Below you'll find densities of states near the Fermi level for 14 crystals that contain nickel. These are calculated values. I used GPAW with WC. I didn't relax the structures with the method used here. They had been relaxed with r2SCAN beforehand. The mean atomic mass isn't a calculated result. It follows from the formula.

| crystal | mean atomic mass (u) | DOS within 0.2 eV of the Fermi level (states/eV per atom) |
|---|---|---|
| NiPtGe2 (Pmn2_1) | 99.8 | 0.34 |
| BaZrNi2Sb2 (R3m) | 98.2 | 0.36 |
| Ni3AgSn2Sb (Cm) | 91.9 | 0.48 |
| Fe3Ni3Pt2 (P-4m2) | 91.7 | 0.97 |
| NiRuMo (C2/m) | 85.2 | 1.07 |
| NiRh2Ge3 (P-3m1) | 80.4 | 0.53 |
| Ni3SiSn3 (Cm) | 80.0 | 0.40 |
| NiIrSi2 (Pmn2_1) | 76.8 | 0.18 |
| NiAs2 (Pnnm) | 69.5 | 0.39 |
| CoNiGe4 (R-3m) | 68.0 | 0.33 |
| Al4Ni2IrRu (Pmm2) | 64.8 | 0.44 |
| NiCu3Se2S2 (Cmm2) | 58.9 | 0.77 |
| CoNi3SiGe (P3m1) | 56.0 | 0.58 |
| LaNi2B2C (I4/mmm) | 48.3 | 0.38 |

For density of states near the Fermi level, NiRuMo is at the top with 1.07 states/eV per atom. NiIrSi2 is at the bottom with 0.18 states/eV per atom. In this set, mean atomic mass and density of states near the Fermi level look unrelated.